Calculated bulk modulus, elastic constant C11, elastic constant C44 and density for crystals of space group I-4

This table holds bulk modulus, elastic constant C11, elastic constant C44 and density of 10 crystals of space group I-4, each computed with PBEsol using VASP.

| crystal | bulk modulus (GPa) | C11 (GPa) | C44 (GPa) | density (g/cm³) |
|---|---|---|---|---|
| NaLiAsPN4 | 111 | 235.26 | 99.8 | 3.64 |
| Si4GeC5 | 214 | 416.55 | 232.2 | 3.82 |
| BNO4 | 121 | 245.07 | 133.1 | 3.05 |
| ZnCu2SiS4 | 90 | 122.52 | 50.6 | 4.12 |
| LuYV2O8 | 158 | 259.31 | 59.2 | 5.98 |
| BeMoO4 | 83 | 125.03 | 36.3 | 2.37 |
| In5AsP4 | 64 | 99.00 | 41.7 | 4.95 |
| MgCdPb2P4 | 55 | 73.63 | 32.4 | 5.31 |
| GeSnS4 | 17 | 31.14 | 18.8 | 3.48 |
| In2CdS4 | 30 | 40.54 | 24.2 | 4.42 |

LuYV2O8 has the highest density (5.98 g/cm³), BeMoO4 the lowest (2.37 g/cm³). Across these entries the elastic constant C44 and the density vary without a clear pattern between them.